Crystals that contain sulfur: calculated band gap and mean nearest-neighbour distance

For 11 crystals that contain sulfur, the table lists the band gap and mean nearest-neighbour distance as computed with LDA. I ran all calculations in CP2K.

| crystal | structure | band gap (eV) | mean nearest-neighbour distance (Å) |
|---|---|---|---|
| Bi2SbTe2S | P-3m1 | 0.00 | 3.03 |
| Al4Te2SeS | P3 | 0.74 | 2.48 |
| ScGaS3 | P3m1 | 1.15 | 2.33 |
| Sn5TeSe2S2 | Imm2 | 0.00 | 2.84 |
| GaAg2BSeS3 | P1 | 1.37 | 2.12 |
| Ge3SnTe2S2 | P4/mmm | 0.00 | 2.81 |
| Ti2FeS4 | C2/m | 0.00 | 2.27 |
| Sb2TeSeS | R3m | 0.25 | 2.82 |
| Ge2SeS | P4/mmm | 0.00 | 2.71 |
| In4TeSeS2 | R3m | 0.15 | 2.62 |
| Zn4S3O | P-43m | 0.96 | 2.12 |

Among the crystals, 6 contain tellurium. Their mean band gap is 0.19 eV, compared with 0.70 eV for the others. Crystals with a larger mean nearest-neighbour distance tend to have a smaller band gap. Compare Sb2TeSeS and Ti2FeS4. The mean nearest-neighbour distance of Sb2TeSeS is larger (2.82 Å against 2.27 Å), but its band gap is larger (0.25 eV against 0.00 eV), contrary to the tendency.